## Films that contain tin and their mean nearest-neighbour distance and surface energy

For 7 films that contain tin, the mean nearest-neighbour distance and surface energy were calculated with PET-MAD-S 1.6. The program used was UPET 0.3.1. The table below shows the results.

| crystal | crystal structure | film | mean nearest-neighbour distance (Å) | surface energy (J/m²) |
|---|---|---|---|---|
| Si3GeSnC3(11-20) | P3m1 | 8.3 Å | 1.9458 | 1.036 |
| CuAgSn(001) | I4/mmm | 6.3 Å | 2.6821 | 0.493 |
| InCu2Au2Sn(100) | I4mm | 4.0 Å | 2.5906 | 0.918 |
| HgSnPN(11-20) | P3m1 | 5.9 Å | 2.1432 | 0.549 |
| Sn3N4(0001) | P6_3/m | 6.9 Å | 1.9916 | 1.691 |
| SnPbO2(110) | Imma | 3.9 Å | 2.1172 | 0.460 |
| CdSnTeSe(11-20) | R3m | 6.5 Å | 2.7318 | 0.177 |

Crystals with a higher surface energy mostly have a smaller mean nearest-neighbour distance. This is a tendency, not a strict rule. InCu2Au2Sn(100) and SnPbO2(110) do not follow this tendency. InCu2Au2Sn(100) has the higher surface energy (0.918 J/m² against 0.460 J/m²), but its mean nearest-neighbour distance is larger (2.5906 Å against 2.1172 Å).